For 13 crystals that contain phosphorus, the minimum direct gap and Debye temperature were calculated with r2SCAN+rVV10 using the unnamed plane-wave code. The results are tabulated below.

```
crystal       structure  minimum direct gap (eV)  elastic Debye temperature (K)
BP          zinc blende                      3.6                        1099.89
Al3As2P            P3m1                      2.8                         444.57
Ba3BPO3        P6_3/mmc                      1.9                         301.53
GaAlP2            P-4m2                      1.9                         494.56
Al3As2P            Imm2                      1.9                         444.79
Ca4P2O           I4/mmm                      1.8                         513.75
Al4As3P            Amm2                      1.7                         433.90
RuP2               Pnnm                      1.1                         671.27
In2AsP             P3m1                      0.5                         269.32
In3As2P            Imm2                      0.4                         263.24
In3As2P            P3m1                      0.4                         263.29
In4As3P            Amm2                      0.3                         258.82
In6SbAs2P3         P31m                      0.3                         258.28
```

The highest Debye temperature in the table was found for BP, at 1099.89 K. The lowest Debye temperature was that of In6SbAs2P3, at 258.28 K. The table showed a tendency for the minimum direct gap to be larger in crystals whose Debye temperature was higher.

One case ran the other way: RuP2, with the higher Debye temperature (671.27 K against 444.57 K for Al3As2P (P3m1)), had a minimum direct gap of 1.1 eV, smaller than the 2.8 eV of Al3As2P (P3m1). For Ca4P2O and Ba3BPO3 the tendency did not hold either. The Debye temperature was 513.75 K for Ca4P2O and 301.53 K for Ba3BPO3, so the Debye temperature of Ca4P2O was higher. The minimum direct gap was 1.8 eV for Ca4P2O and 1.9 eV for Ba3BPO3, so the minimum direct gap of Ca4P2O was smaller. For the 5 crystals that contain indium, the mean Debye temperature came to 262.59 K. For the remaining crystals it came to 550.53 K.